**Log entry: maximum shift of a host atom, outward shift of the neighbours and defect formation energy of point defects in crystals that contain oxygen**

I calculated the maximum shift of a host atom, outward shift of the neighbours and defect formation energy of 11 point defects in crystals that contain oxygen with SevenNet-l3i5 in SevenNet 0.13.0, and the table below lists the results.

| crystal | crystal structure | defect | max. shift of a host atom (Å) | mean outward shift of neighbours (Å) | defect formation energy (eV) |
|---|---|---|---|---|---|
| Ba2In2O5 | Ima2 | In vacancy (4-fold site), cell of 35 atoms | 1.351 | 0.49 | 6.11 |
| NaLiTaNbO6 | R3 | Ta vacancy, cell of 39 atoms | 0.573 | 0.41 | 16.20 |
| Mg3Zn2O5 | C2/m | Zn vacancy, cell of 29 atoms | 0.159 | 0.13 | 4.10 |
| Li2TaNbO6 | R3 | Li-on-Ta antisite, cell of 40 atoms | 0.232 | 0.11 | 12.09 |
| ScTaO4 | Cmmm | Sc-on-Ta antisite, cell of 24 atoms | 0.116 | 0.10 | 3.03 |
| ScAlMgO4 | R3m | Sc-on-Mg antisite, cell of 28 atoms | 0.110 | 0.03 | -0.16 |
| SiO2 | P3_121 | Si vacancy, cell of 26 atoms | 0.360 | -0.07 | 7.35 |
| Al2Ga2GeO8 | C2/m | O vacancy (next to 1 Al and 2 Ga), cell of 38 atoms | 0.251 | -0.08 | 4.18 |
| GeSnO4 | Pnc2 | Ge-on-Sn antisite, cell of 24 atoms | 0.149 | -0.11 | 0.39 |
| SiGeO4 | P2_1 | Si vacancy, cell of 23 atoms | 0.484 | -0.19 | 15.25 |
| CdO | zinc blende | O vacancy, cell of 31 atoms | 0.298 | -0.30 | 2.60 |

Crystals with a larger maximum shift of a host atom mostly have a higher defect formation energy as well, though not in every case. Compare the In vacancy in Ba2In2O5 and the Li-on-Ta antisite in Li2TaNbO6. The maximum shift of a host atom of the In vacancy in Ba2In2O5 is larger (1.351 Å against 0.232 Å), and still its defect formation energy is lower (6.11 eV against 12.09 eV). There is one more case of this kind. Although the maximum shift of a host atom of the O vacancy in CdO (0.298 Å) is larger than that of the Zn vacancy in Mg3Zn2O5 (0.159 Å), the defect formation energy of the O vacancy in CdO is lower, 2.60 eV compared with 4.10 eV for the Zn vacancy in Mg3Zn2O5. Defect energies are for neutral defects, with atoms exchanged with the pure elements.